Crystals with the bcc structure: Fermi velocity and density of states near the Fermi level

The following table holds calculated Fermi velocity and density of states near the Fermi level for 6 crystals with the bcc structure. We run all calculations with PBE in FLEUR MaX-R8.1. All structures come from a prior relaxation with r2SCAN.

| crystal | mean Fermi velocity (×10⁵ m/s) | DOS within 0.2 eV of the Fermi level (states/eV per atom) |
|---|---|---|
| In | 14.63 | 0.474 |
| Cs | 5.55 | 1.280 |
| Ta | 5.94 | 1.339 |
| Nb | 5.56 | 1.528 |
| Zr | 3.99 | 1.840 |
| Ti | 2.95 | 2.312 |

The table places Ti at one end of the density of states near the Fermi level range, with 2.312 states/eV per atom, and In at the other, with 0.474 states/eV per atom. In most cases, a higher Fermi velocity goes together with a lower density of states near the Fermi level. One departure is seen for Ta, whose Fermi velocity of 5.94 ×10⁵ m/s is higher than the 5.55 ×10⁵ m/s of Cs, while its density of states near the Fermi level of 1.339 states/eV per atom is higher than the 1.280 states/eV per atom of Cs.